**Calculated formation energy, volume per atom and product of resistivity and mean free path of crystals that contain zirconium**

This table contains calculated formation energy, volume per atom and product of resistivity and mean free path for 11 crystals that contain zirconium. Method: PBEsol. Code: VASP.

| crystal | structure | formation energy (eV/atom) | volume per atom (Å³) | resistivity × mean free path (×10⁻¹⁶ Ω m²) |
|---|---|---|---|---|
| Sc2ZrN3 | Immm | −2.104 | 11.370 | 13.33 |
| LuZrN2 | R-3m | −1.994 | 12.314 | 10.99 |
| YZrN2 | R-3m | −1.966 | 12.851 | 11.66 |
| Zr2TiN3 | P-3m1 | −1.924 | 10.990 | 7.47 |
| Zr2TaC2N | P3m1 | −1.135 | 11.875 | 11.40 |
| ZrSi2 | Cmcm | −0.761 | 16.333 | 24.90 |
| ZrNb2C3 | P-3m1 | −0.756 | 11.525 | 10.98 |
| ZrGeSb | P4/nmm | −0.681 | 20.576 | 18.37 |
| Zr2BC | P-3m1 | −0.600 | 13.472 | 11.70 |
| ZrAl | Cmcm | −0.472 | 19.225 | 13.10 |
| ZrTaSi2 | P4/mmm | −0.398 | 17.689 | 13.20 |

ZrSi2 has the largest product of resistivity and mean free path in the table, 24.90 ×10⁻¹⁶ Ω m². The smallest is that of Zr2TiN3, 7.47 ×10⁻¹⁶ Ω m². A larger product of resistivity and mean free path mostly goes with a larger volume per atom in these crystals. The trend does not hold for Sc2ZrN3 relative to YZrN2: product of resistivity and mean free path 13.33 ×10⁻¹⁶ Ω m² against 11.66 ×10⁻¹⁶ Ω m², volume per atom 11.370 Å³ against 12.851 Å³. The crystal with the larger product of resistivity and mean free path thus has the smaller volume per atom. Similar product of resistivity and mean free path does not imply similar volume per atom: Sc2ZrN3 and ZrAl have values of product of resistivity and mean free path of 13.33 ×10⁻¹⁶ Ω m² and 13.10 ×10⁻¹⁶ Ω m², yet values of volume per atom of 11.370 Å³ and 19.225 Å³. Mean product of resistivity and mean free path: 10.97 ×10⁻¹⁶ Ω m² for the 5 crystals that contain nitrogen, 15.38 ×10⁻¹⁶ Ω m² for the rest.